We calculated the net spin moments per atom of 7 crystals of three elements with PBE, using Quantum ESPRESSO, and collected the results in this table. For the structures, we relied on a prior relaxation with PBEsol. Unlike the other columns, the mean atomic mass is simply worked out from each formula.

```
crystal   structure  net moment per atom (μB)  mean atomic mass (u)
Mn3NiP       P4/mmm                     1.854                  50.9
HfMoO4       P2_1/c                     0.333                  56.4
NiAs2O4    P4_2/mbc                     0.286                  38.9
TiVO4          P2_1                     0.163                  27.1
TiAl2Co3      P-3m1                     0.159                  46.4
Fe2PO5     I4_1/amd                     0.000                  27.8
CaMnO3          R-3                     0.000                  28.6
```

The net spin moment per atom and the mean atomic mass mostly move together, so a larger net spin moment per atom usually means a higher mean atomic mass. Not every pair fits. The net spin moment per atom of TiVO4 is larger than that of CaMnO3 (0.163 μB against 0.000 μB), and still the mean atomic mass of TiVO4 is lower (27.1 u against 28.6 u).